Exercise: comparing volume per atom, density, degree of spin polarisation near the Fermi level and net spin moment per atom across crystals of space group P-3m1

The table below lists the volume per atom, density, degree of spin polarisation near the Fermi level and net spin moment per atom of 11 crystals of space group P-3m1, all calculated with PBE+D3(BJ) in VASP.

```
crystal     volume per atom (Å³)  density (g/cm³)  degree of spin polarisation (%)  net moment per atom (μB)
LiRu3S6                    15.78              5.3                                8                       0.1
VTeS                       20.18              5.8                               15                       0.2
TiAl2PbO6                  11.33              5.9                               50                       0.0
HfVSe2S2                   20.01              6.2                               68                       0.2
VPt2Te2Se4                 21.61              8.6                               69                       0.2
VSnSe4                     22.38              6.0                               70                       0.2
Al2CuSnO6                  11.06              5.0                               91                       0.1
V2Se2S                     22.67              4.3                               97                       0.8
ZrVO4                      12.66              4.5                              100                       0.2
Li2VF6                     14.99              2.2                              100                       0.1
Na2VF6                     12.26              3.2                              100                       0.1
```

As a rule, a higher degree of spin polarisation near the Fermi level tends to come with a lower density in this table, though not in every case. A departure from this is found for VPt2Te2Se4 and LiRu3S6. Although the degree of spin polarisation near the Fermi level of VPt2Te2Se4 is higher (69 % versus 8 %), its density is higher (8.6 g/cm³ versus 5.3 g/cm³). The 4 crystals that contain sulfur have a mean degree of spin polarisation near the Fermi level of 47 %. For the others, the mean is 83 %.